Below are the distance to the site's neighbours and change in volume per atom for 10 point defects in crystals that contain titanium. I obtained every value from SevenNet-l3i5 calculations run in SevenNet.

```
crystal     crystal structure                      defect  mean distance to neighbours (Å)  change in volume (%)
TiAl                     C2/m  Mg-doped, cell of 36 atoms                           2.9047                  0.57
Ti10Ga6C                P-31m                    3.33% Ta                           2.7175                  0.41
TiSi2                    Fddd  Mn-doped, cell of 36 atoms                           2.6108                 −1.35
Ti4AlN3              P6_3/mmc                     4.17% S                           2.2748                  1.24
Ti8C5                    R-3m   B-doped, cell of 26 atoms                           2.2164                  1.38
Sr3Ti2SnO9             P4/mmm   F-doped, cell of 30 atoms                           2.2119                  1.64
TiO2                   rutile                      25% In                           2.1501                  6.80
TiNbAlC                 P-3m1   W-doped, cell of 32 atoms                           2.1297                 −0.55
TiMoN2                    P-6   W-doped, cell of 36 atoms                           2.1062                  0.00
Zr2HfTiO8                  P2   N-doped, cell of 48 atoms                           2.0083                  0.48
```

Mg-doped TiAl comes out with the largest distance to the site's neighbours in the table, 2.9047 Å, while the smallest distance to the site's neighbours, 2.0083 Å, belongs to N-doped Zr2HfTiO8. I see no clear relation between distance to the site's neighbours and change in volume per atom in this table.